### Calculated elastic constant C33, maximum zone-centre phonon frequency without LO shift, elastic constant C12 and elastic constant C13 of crystals of space group P4mm

Table 1 lists the elastic constant C33, maximum zone-centre phonon frequency without LO shift, elastic constant C12 and elastic constant C13 of 9 crystals of space group P4mm. I calculated all values with PBE+D3(BJ) in VASP.

```
crystal	C33 (GPa)	max. phonon at Γ, no LO shift (cm⁻¹)	C12 (GPa)	C13 (GPa)
MgPbO2	18.2	552	93.8	16.56
ZnSnO2	20.3	518	83.9	9.59
Cu2ICl	24.1	203	13.5	18.42
Bi2IBrO2	29.0	441	48.8	19.68
TlSbO2	31.3	449	76.8	17.78
Ca2H2BrCl	32.4	1030	21.8	28.66
LuScI2O2	36.9	547	34.0	11.58
GaCuO2	45.4	518	121.4	1.54
Fe2PBr	50.5	360	86.3	14.12
```

I find the highest maximum zone-centre phonon frequency without LO shift for Ca2H2BrCl (1030 cm⁻¹) and the lowest maximum zone-centre phonon frequency without LO shift for Cu2ICl (203 cm⁻¹). The maximum zone-centre phonon frequencies without LO shift and elastic constants C12 in the table do not vary together in any evident manner.